Density, Poisson's ratio, volume per atom and longitudinal speed of sound of crystals that contain boron: Calculated Values

For 9 crystals that contain boron, the density, Poisson's ratio, volume per atom and longitudinal speed of sound were calculated with LDA using GPAW, and the table gives the results.

```
crystal,density (g/cm³),Poisson's ratio,volume per atom (Å³),longitudinal speed of sound (km/s)
CuBTe2 (I-42d),6.706,0.262,20.4,4.8
LuBSe3 (R-3c),6.144,0.327,22.8,4.0
In2BAsP2 (I-4m2),5.157,0.321,20.2,5.1
Sc6InSnB2 (Fm-3m),4.590,0.198,19.0,6.3
AlBAs2 (R3m),4.396,0.232,17.7,6.4
Ti2AlB6 (R-3m),4.235,0.154,8.2,11.5
TiAl2B6 (R-3m),3.742,0.222,8.2,10.7
SrB6 (Pm-3m),3.576,0.206,10.1,9.4
AlBP2 (R3m),2.667,0.230,15.5,8.9
```

The highest Poisson's ratio in the table belongs to LuBSe3, at 0.327, and the lowest to Ti2AlB6, at 0.154. Where the longitudinal speed of sound is higher, the Poisson's ratio is usually lower. Compare TiAl2B6 with Sc6InSnB2: the longitudinal speed of sound is 10.7 km/s against 6.3 km/s, while the Poisson's ratio is 0.222 against 0.198, so TiAl2B6 has the higher Poisson's ratio despite the higher longitudinal speed of sound.

LDA typically underestimates volumes slightly. The densities are therefore slightly too high.